## Mean nearest-neighbour distance and surface energy of films that contain gallium

The values below are calculated with MACE-MPA-0+D3(BJ) in MACE and cover the mean nearest-neighbour distance and surface energy of 12 films that contain gallium.

| crystal | crystal structure | film | mean nearest-neighbour distance (Å) | surface energy (J/m²) |
|---|---|---|---|---|
| Sc2GaInO6(10-10) | P-3m1 | 11.7 Å | 2.03 | 1.1 |
| Ga2InSbAs2(11-20) | P3m1 | 4.3 Å | 2.50 | 0.6 |
| Al4GaP5(100) | I-4m2 | 7.8 Å | 2.32 | 1.1 |
| Al2GaN3(010) | Imm2 | 4.7 Å | 1.84 | 2.7 |
| GaIn2P3(11-20) | P3m1 | 6.1 Å | 2.43 | 0.8 |
| Al3GaSbAs3(010) | Cm | 6.1 Å | 2.45 | 0.8 |
| GaInN2(010) | Pmc2_1 | 5.8 Å | 1.97 | 1.6 |
| ScGaN2(11-20) | P3m1 | 6.8 Å | 1.93 | 1.6 |
| Al2Ga2InSb5(11-20) | R3m | 4.5 Å | 2.66 | 0.6 |
| Ga4CdSb4S(11-20) | R3m | 8.6 Å | 2.56 | 0.6 |
| Al2GaSb3(11-20) | P3m1 | 6.5 Å | 2.63 | 0.7 |
| Sr2TaGaO6(100) | I4/m | 8.3 Å | 2.04 | 1.5 |

Of all crystals listed, Al2Ga2InSb5(11-20) shows the largest mean nearest-neighbour distance, at 2.66 Å, while Al2GaN3(010) shows the smallest, at 1.84 Å. The surface energy mostly decreases as the mean nearest-neighbour distance increases: a larger mean nearest-neighbour distance usually comes with a lower surface energy. Compared with Ga2InSbAs2(11-20), Al2GaSb3(11-20) has a larger mean nearest-neighbour distance (2.63 Å against 2.50 Å) but a higher surface energy (0.7 J/m² against 0.6 J/m²), contrary to the trend.